**Calculated electron affinity, ionisation energy and band gap of films that contain magnesium**

The table lists the electron affinity, ionisation energy and band gap of 17 films that contain magnesium. The values were calculated with LDA in CP2K. The geometries come from an earlier relaxation with PBEsol.

| crystal | crystal structure | film | electron affinity (eV) | ionisation energy (eV) | band gap (eV) |
|---|---|---|---|---|---|
| Mg4AlSb(11-20) | R-3m | 4.7 Å | 3.549 | 3.94 | 0.4 |
| Mg2ZnO3(001) | I4/mmm | 12.7 Å | 2.602 | 4.66 | 2.1 |
| CaMgO4(001) | P2_1/c | 7.7 Å | 1.847 | 4.77 | 2.9 |
| Mg3ZnO4(11-20) | R-3m | 6.0 Å | 3.779 | 5.07 | 1.3 |
| Mg4ZnO5(010) | Immm | 8.4 Å | 2.523 | 5.23 | 2.7 |
| MgGeN2(11-20) | R3m | 6.4 Å | 4.354 | 5.32 | 1.0 |
| MgO(10-10) | P6_3/mmc | 12.1 Å | 2.505 | 5.57 | 3.1 |
| Mg2SiSnN4(100) | I-4 | 9.4 Å | 5.426 | 5.58 | 0.2 |
| MgSiP2(110) | I-42d | 16.2 Å | 4.534 | 5.68 | 1.1 |
| MgCd2Se3(100) | I-4m2 | 6.4 Å | 4.135 | 5.84 | 1.7 |
| MgSiN2(010) | Pna2_1 | 12.9 Å | 2.889 | 5.89 | 3.0 |
| MgZnSe2(11-20) | R3m | 12.2 Å | 4.038 | 5.99 | 1.9 |
| MgZn3O4(11-20) | R3m | 4.8 Å | 4.280 | 6.06 | 1.8 |
| La2MgTiO6(010) | P2_1/c | 8.4 Å | 3.178 | 6.18 | 3.0 |
| MgGeO3(100) | C2/m | 21.3 Å | 4.804 | 6.66 | 1.9 |
| MgPbO3(11-20) | R3c | 10.8 Å | 6.539 | 7.24 | 0.7 |
| MgSiO3(100) | C2/m | 6.2 Å | 3.330 | 8.21 | 4.9 |

The band gap of MgSiO3(100) is 4.9 eV. This is the largest value in the table. The band gap of Mg2SiSnN4(100) is the smallest, at 0.2 eV. Most crystals with a larger electron affinity show a smaller band gap.

MgGeO3(100) and Mg4AlSb(11-20) are an exception. MgGeO3(100) has the larger electron affinity (4.804 eV against 3.549 eV). Yet its band gap is larger, at 1.9 eV against 0.4 eV. The 10 crystals that contain oxygen have a mean band gap of 2.4 eV. The others have a mean of 1.3 eV.